The table lists mean nearest-neighbour distance, lattice parameter c and density for 7 crystals of space group I-4m2 that contain carbon, calculated with r2SCAN+rVV10 in VASP 6.6.1.

\begin{tabular}{lrrr}
\hline
crystal & mean nearest-neighbour distance (Å) & c (Å) & density (g/cm³) \\
\hline
Ge2Pb3C & 2.561 & 18.2543 & 7.946 \\
Ge2Sn3C & 2.457 & 17.3837 & 5.949 \\
Si3Ge2C & 2.192 & 15.6347 & 3.911 \\
Sn2CO2 & 2.034 & 11.6577 & 6.592 \\
Ti2CO2 & 1.883 & 11.5189 & 3.736 \\
Ge2CO2 & 1.843 & 11.9984 & 5.322 \\
Si2CO2 & 1.709 & 12.1348 & 3.177 \\
\hline
\end{tabular}

A larger lattice parameter c mostly goes with a larger mean nearest-neighbour distance. One case against the tendency is Si2CO2 versus Sn2CO2: lattice parameter c 12.1348 Å against 11.6577 Å, but mean nearest-neighbour distance 1.709 Å against 2.034 Å, so the mean nearest-neighbour distance of Si2CO2 is smaller.